## Crystals of four elements and their calculated elastic constant C11 and bulk modulus

The table below lists the elastic constant C11 and bulk modulus of 12 crystals of four elements, calculated with PET-OMat-S in UPET.

```
crystal	C11 (GPa)	bulk modulus (GPa)
Al6Co2RhIr3 (P-3m1)	340.1	201.7
Hf6AlSiC4 (P-6m2)	324.2	168.4
MnNi4Pd2Pt (P4mm)	232.2	165.0
V3Ga2Fe3N2 (P-4m2)	303.8	150.7
Mg4SiGeO8 (P3m1)	152.0	107.5
Ca2MgCdO4 (P3m1)	119.7	93.3
Al3AsPN (P3m1)	127.5	87.3
CaGaNi2Si (I4mm)	134.4	87.0
Sr2AgAuSb2 (P-6m2)	107.2	44.8
AlGaIn4Sb6 (P3m1)	64.9	37.5
Li2BiSbS6 (R-3)	36.9	21.8
Cs4CrPtF12 (R-3m)	22.4	14.3
```

Cs4CrPtF12 shows the lowest bulk modulus (14.3 GPa), and Al6Co2RhIr3 the highest (201.7 GPa). As a rule, though not without exceptions, a higher bulk modulus goes together with a higher elastic constant C11 in this table. Compare Ca2MgCdO4 with CaGaNi2Si. The bulk modulus is 93.3 GPa for Ca2MgCdO4 and 87.0 GPa for CaGaNi2Si, so it is higher for Ca2MgCdO4, yet the elastic constant C11 of Ca2MgCdO4, 119.7 GPa, is lower than the 134.4 GPa of CaGaNi2Si. Averaged over the 3 crystals that contain antimony, the bulk modulus is 34.7 GPa. For the rest of the table the mean is 119.5 GPa.